For 10 crystals that contain carbon, we calculated the mean nearest-neighbour distance, Poisson's ratio and longitudinal speed of sound using PET-OMat-S as implemented in UPET 0.3.1, and the results are collected here.

| crystal | structure | mean nearest-neighbour distance (Å) | Poisson's ratio | longitudinal speed of sound (km/s) |
|---|---|---|---|---|
| Sn5C3 | Cm | 2.30 | 0.289 | 4.2 |
| Si5Ge5SnC | Cm | 2.27 | 0.223 | 5.9 |
| NbGaCS | R3m | 2.26 | 0.249 | 5.4 |
| ZrNbCN | Pmm2 | 2.25 | 0.306 | 7.1 |
| Ta3NbC4 | P4/mmm | 2.22 | 0.262 | 6.6 |
| TaNbWC3 | Imm2 | 2.20 | 0.260 | 6.7 |
| Ta4CrC5 | R-3m | 2.19 | 0.242 | 6.3 |
| Hf4TiCrC2N4 | Amm2 | 2.16 | 0.231 | 6.4 |
| TiTaAl2C4 | C2/m | 2.16 | 0.276 | 7.3 |
| MgGaB2C2 | Pmm2 | 1.87 | 0.277 | 7.2 |

- Crystals with a higher longitudinal speed of sound tend to have a smaller mean nearest-neighbour distance.
- ZrNbCN and Ta4CrC5 go against this trend: ZrNbCN has the higher longitudinal speed of sound of the two (7.1 km/s against 6.3 km/s), yet its mean nearest-neighbour distance is larger (2.25 Å against 2.19 Å).
- The mean nearest-neighbour distance ranges from 1.87 Å for MgGaB2C2 to 2.30 Å for Sn5C3.